Using VASP, the maximum gap near the Fermi level and maximum shift of a host atom of 11 point defects in crystals that contain sodium were calculated with PBE. The results are set out in the table below.

| crystal | crystal structure | defect | max. gap near the Fermi level (eV) | max. shift of a host atom (Å) |
|---|---|---|---|---|
| NaLiSiH6 | F-43m | O interstitial, cell of 37 atoms | 1.816 | 1.42 |
| NaSbO3 | Fd-3m | Sb interstitial, cell of 41 atoms | 1.549 | 2.38 |
| NaH | I4/mmm | O interstitial, +1% biaxial strain in the (001) plane, cell of 33 atoms | 3.698 | 0.99 |
| Na5ReO6 | C2/m | O vacancy (site 2 of 2), cell of 35 atoms | 2.043 | 0.35 |
| NaLaBiI | P4/mmm | Bi vacancy, cell of 31 atoms | 0.373 | 0.10 |
| NaSrIn3P4 | P-43m | In interstitial, cell of 37 atoms | 0.257 | 1.64 |
| NaSbSeS | R3m | Sb interstitial, cell of 29 atoms | 0.435 | 1.41 |
| NaBiS2 | R-3m | S-on-Bi antisite, cell of 28 atoms | 0.775 | 0.41 |
| Na5LiF6 | P-3m1 | Li interstitial, cell of 37 atoms | 5.755 | 1.25 |
| NaO | P-62m | O vacancy (site 1 of 2), cell of 35 atoms | 1.996 | 0.20 |
| Na2PtO2 | Immm | Pt interstitial, −1.2% biaxial strain in the (001) plane, cell of 36 atoms | 1.129 | 0.25 |

In this table, maximum gap near the Fermi level and maximum shift of a host atom show no clear relation to each other. Of all the crystals listed, the Li interstitial in Na5LiF6 has the largest maximum gap near the Fermi level (5.755 eV) and the In interstitial in NaSrIn3P4 the smallest (0.257 eV).